The table lists 6 crystals that contain strontium with their mean nearest-neighbour distance, formation energy and density, calculated with PET-MAD-S 1.6+D3(BJ) in UPET 0.3.1.

```
crystal	mean nearest-neighbour distance (Å)	formation energy (eV/atom)	density (g/cm³)
BaSrCl2F2 (Imma)	2.733	-3.70	4.3
SrB6 (Pm-3m)	1.890	-0.55	3.5
Ba3SrH6Se12N2 (P-6)	1.897	-0.60	4.4
BaSr3F8 (Pm-3m)	2.529	-4.29	4.5
BaSrI2F2 (R-3m)	2.957	-3.01	4.6
SrF2 (Pmc2_1)	2.409	-4.09	4.1
```

A tendency is seen for the mean nearest-neighbour distance to be larger in crystals whose density is higher. Against the tendency, the mean nearest-neighbour distance of Ba3SrH6Se12N2 is smaller than that of BaSrCl2F2 (1.897 Å against 2.733 Å), although Ba3SrH6Se12N2 has the higher density (4.4 g/cm³ against 4.3 g/cm³). The largest mean nearest-neighbour distance in the table is found for BaSrI2F2 (2.957 Å), the smallest for SrB6 (1.890 Å).